**Point defects in crystals that contain zirconium compared by maximum shift of a host atom and outward shift of the neighbours**

All values in the table are calculated. They cover the maximum shift of a host atom and outward shift of the neighbours of 6 point defects in crystals that contain zirconium and come from PET-MAD-S 1.6 runs in UPET.

| crystal | crystal structure | defect | max. shift of a host atom (Å) | mean outward shift of neighbours (Å) |
|---|---|---|---|---|
| Zr2TaC3 | P-3m1 | Zr-on-Ta antisite, cell of 24 atoms | 0.056 | 0.1 |
| ZrTi2N3 | P-3m1 | Zr-on-Ti antisite, cell of 24 atoms | 0.060 | 0.1 |
| ZrTa4C5 | R-3m | Zr-on-Ta antisite (site 2 of 2), cell of 40 atoms | 0.074 | 0.1 |
| ZrAl3 | I4/mmm | Al vacancy (site 2 of 3), cell of 39 atoms | 0.094 | 0.0 |
| ZrHf3O8 | Pmm2 | O vacancy (site 2 of 6), cell of 23 atoms | 0.105 | −0.1 |
| ZrAs | P6_3/mmc | Zr vacancy, cell of 31 atoms | 0.135 | −0.1 |

The largest maximum shift of a host atom belongs to the Zr vacancy in ZrAs (0.135 Å), the smallest maximum shift of a host atom to the Zr-on-Ta antisite in Zr2TaC3 (0.056 Å). Crystals with a larger maximum shift of a host atom tend to have a smaller outward shift of the neighbours.